**Grüneisen parameter, linear thermal expansion coefficient at 300 K and elastic constant C33 across a set of crystals of three elements**

The values in this table were calculated, not taken from elsewhere: Grüneisen parameter, linear thermal expansion coefficient at 300 K and elastic constant C33 for 7 crystals of three elements, from LDA runs in VASP.

```
crystal	structure	Grüneisen parameter at 300 K	linear thermal expansion at 300 K (×10⁻⁶/K)	C33 (GPa)
Al2PN	P-4m2	0.636	4	166.47
NaCoO2	R-3m	1.363	9	245.73
CdGeN2	R-3m	2.027	10	386.84
NaRhO2	R-3m	1.379	10	175.14
ZnGeN2	R-3m	2.300	12	448.45
Ba2NCl	R-3m	1.248	12	91.68
NaInO2	R-3m	1.440	13	155.14
```

There was a general tendency for a higher elastic constant C33 to go with a larger Grüneisen parameter. One exception was NaCoO2: its elastic constant C33 was higher than that of NaInO2 (245.73 GPa against 155.14 GPa), yet its Grüneisen parameter was smaller (1.363 against 1.440).